Covered here: 8 crystals that contain niobium, each with its mean nearest-neighbour distance, maximum zone-centre phonon frequency without LO shift and minimum optical phonon frequency as calculated by PW91 in SIESTA.

| crystal | mean nearest-neighbour distance (Å) | max. phonon at Γ, no LO shift (cm⁻¹) | min. optical phonon at Γ (cm⁻¹) |
|---|---|---|---|
| NbP (WC type) | 2.5529 | 358.7 | 320.28 |
| KNbO3 (R3m) | 2.0872 | 576.2 | 178.87 |
| TaNbC2 (P4/mmm) | 2.2372 | 610.5 | 175.86 |
| NbRu6Mo (P4/mmm) | 2.7220 | 204.1 | 127.10 |
| TiNbO4 (Cmmm) | 2.0002 | 647.8 | 115.98 |
| Sr2TiNbSe6 (P4/mmm) | 2.7264 | 241.7 | -34.52 |
| Sr2NbSnO6 (P4/mmm) | 2.2088 | 658.7 | -116.92 |
| NbRuO4 (Cmmm) | 2.0164 | 660.8 | -144.55 |

Across the table, mean nearest-neighbour distance mostly falls as maximum zone-centre phonon frequency without LO shift increases, so a higher maximum zone-centre phonon frequency without LO shift tends to mean a smaller mean nearest-neighbour distance. TaNbC2 and KNbO3 run against this tendency: TaNbC2 has the higher maximum zone-centre phonon frequency without LO shift of the two (610.5 cm⁻¹ against 576.2 cm⁻¹), yet its mean nearest-neighbour distance is larger (2.2372 Å against 2.0872 Å). Negative entries in the phonon table denote imaginary frequencies, which indicate that the structure is not stable in this form.